# Films with (10-10) faces: surface energy, work function and density of states near the Fermi level

The table below lists the surface energy, work function and density of states near the Fermi level of 11 films with (10-10) faces, all calculated with r2SCAN in VASP.

```
crystal         crystal structure    film  surface energy (J/m²)  work function (eV)  DOS within 0.2 eV of the Fermi level (states/eV per atom)
InAg3(10-10)                P-3m1  10.4 Å                  0.508                 4.1                                                        0.3
AlInAs2(10-10)              P-3m1  10.0 Å                  0.639                 5.3                                                        0.4
NiAs(10-10)             NiAs type  15.6 Å                  0.915                 5.0                                                        0.5
PtSn(10-10)             NiAs type  14.3 Å                  1.023                 4.4                                                        0.4
ThAlRh(10-10)               P-62m  18.4 Å                  1.540                 2.8                                                        0.6
Pt2Si(10-10)                P-62m  16.9 Å                  1.584                 5.1                                                        0.2
ZrAl2(10-10)             P6_3/mmc   4.6 Å                  1.773                 3.8                                                        0.8
Hf(10-10)                     hcp  10.9 Å                  2.097                 3.9                                                        1.3
Cr2N(10-10)                 P-31m  12.3 Å                  2.469                 4.3                                                        0.9
ScOs2(10-10)             P6_3/mmc   4.5 Å                  2.614                 3.8                                                        1.3
Ta2C(10-10)             CdI2 type  13.4 Å                  3.872                 3.7                                                        0.6
```

Of the crystals in the table, Ta2C(10-10) has the highest surface energy, at 3.872 J/m², and InAg3(10-10) has the lowest, at 0.508 J/m². Broadly speaking, where the surface energy is higher, the density of states near the Fermi level is higher as well. Compare Pt2Si(10-10) with NiAs(10-10). Although Pt2Si(10-10) has the higher surface energy of the two (1.584 J/m² and 0.915 J/m²), its density of states near the Fermi level of 0.2 states/eV per atom is lower than the 0.5 states/eV per atom of NiAs(10-10).